This table contains 12 point defects in crystals that contain sulfur. For each, the distance to the site's neighbours, change in volume per atom and density of states near the Fermi level were calculated with rVV10 in the unnamed code.

```
crystal      crystal structure                                                              defect  mean distance to neighbours (Å)  change in volume (%)  DOS within 0.4 eV of the Fermi level (states/eV per atom)
NbSn2Se3S3                P3m1                                          As-doped, cell of 36 atoms                            2.621                -0.148                                                        0.3
Ti4Te3Se3S2               P3m1                                                            6.25% Sb                            2.799                 1.938                                                        0.6
TiS2                 CdI2 type                                                            5.56% Br                            2.717                 2.205                                                        0.4
TiNb2PtS8                 P3m1                                          Zr-doped, cell of 48 atoms                            2.569                 0.822                                                        0.4
NbS2                 CdI2 type                                                            12.5% Se                            2.642                 2.082                                                        0.6
NbSbS4                   P-6m2                                                            11.1% Ge                            2.530                -1.127                                                        0.6
Pd2Se3S                   P2_1                                                            16.7% Bi                            2.712                -0.359                                                        0.4
NbWSe3S                   Pmm2                                           V-doped, cell of 24 atoms                            2.470                -1.206                                                        0.4
NbWS4                    P-6m2                                          Sb-doped, cell of 24 atoms                            2.641                 3.107                                                        0.2
NbMoS4                   P-6m2  Re-doped, +3% biaxial strain in the (0001) plane, cell of 24 atoms                            2.439                -0.854                                                        0.5
TaS2                      R-3m                                           O-doped, cell of 24 atoms                            2.109                -1.453                                                        0.5
NbS3                       P-1                                                              25% Zr                            2.658                 1.652                                                        0.2
```

Of all entries, Sb-doped NbWS4 has the largest change in volume per atom (3.107 %) and O-doped TaS2 the smallest change in volume per atom (-1.453 %). Ordering the crystals by distance to the site's neighbours shows that the change in volume per atom is generally larger where the distance to the site's neighbours is larger.

The tendency does not hold for Ti4Te3Se3S2 with 6.25% Sb compared with Sb-doped NbWS4. Although the distance to the site's neighbours of Ti4Te3Se3S2 with 6.25% Sb is larger, at 2.799 Å against 2.641 Å, its change in volume per atom of 1.938 % is smaller than the 3.107 % of Sb-doped NbWS4. The distance to the site's neighbours of TiS2 with 5.56% Br, 2.717 Å, is close to that of Pd2Se3S with 16.7% Bi, 2.712 Å. Their changes in volume per atom differ clearly: 2.205 % against -0.359 %. For the 3 crystals that contain titanium, the mean change in volume per atom is 1.655 %. The remaining entries average 0.188 %.